## Bulk modulus, longitudinal speed of sound and mean nearest-neighbour distance across crystals of two elements

Below are 10 crystals of two elements. For each, bulk modulus, longitudinal speed of sound and mean nearest-neighbour distance were computed with PBEsol+D3 in GPAW 26.7.0.

```json
[
  {"crystal": "BeSe (rock salt)", "bulk modulus (GPa)": 96.96, "longitudinal speed of sound (km/s)": 6.2, "mean nearest-neighbour distance (Å)": 2.4223},
  {"crystal": "InN (zinc blende)", "bulk modulus (GPa)": 140.98, "longitudinal speed of sound (km/s)": 5.5, "mean nearest-neighbour distance (Å)": 2.1471},
  {"crystal": "GeC (zinc blende)", "bulk modulus (GPa)": 194.73, "longitudinal speed of sound (km/s)": 8.2, "mean nearest-neighbour distance (Å)": 1.9785},
  {"crystal": "BeSe (wurtzite)", "bulk modulus (GPa)": 82.24, "longitudinal speed of sound (km/s)": 5.9, "mean nearest-neighbour distance (Å)": 2.2099},
  {"crystal": "SnC (zinc blende)", "bulk modulus (GPa)": 140.58, "longitudinal speed of sound (km/s)": 6.1, "mean nearest-neighbour distance (Å)": 2.1691},
  {"crystal": "BeSe (zinc blende)", "bulk modulus (GPa)": 81.85, "longitudinal speed of sound (km/s)": 5.9, "mean nearest-neighbour distance (Å)": 2.2114},
  {"crystal": "GaAs (zinc blende)", "bulk modulus (GPa)": 74.24, "longitudinal speed of sound (km/s)": 5.0, "mean nearest-neighbour distance (Å)": 2.4498},
  {"crystal": "GaP (zinc blende)", "bulk modulus (GPa)": 90.29, "longitudinal speed of sound (km/s)": 6.2, "mean nearest-neighbour distance (Å)": 2.3628},
  {"crystal": "BaS (rock salt)", "bulk modulus (GPa)": 47.40, "longitudinal speed of sound (km/s)": 4.3, "mean nearest-neighbour distance (Å)": 3.1561},
  {"crystal": "SiC (zinc blende)", "bulk modulus (GPa)": 225.37, "longitudinal speed of sound (km/s)": 12.2, "mean nearest-neighbour distance (Å)": 1.8857}
]
```

- The longitudinal speed of sound of SiC is the highest here, at 12.2 km/s. That of BaS is the lowest, at 4.3 km/s.
- Where the longitudinal speed of sound is higher, the bulk modulus is mostly higher too.
- One exception is GaP. Its longitudinal speed of sound is higher than that of InN, 6.2 km/s against 5.5 km/s. Yet its bulk modulus is lower, 90.29 GPa against 140.98 GPa.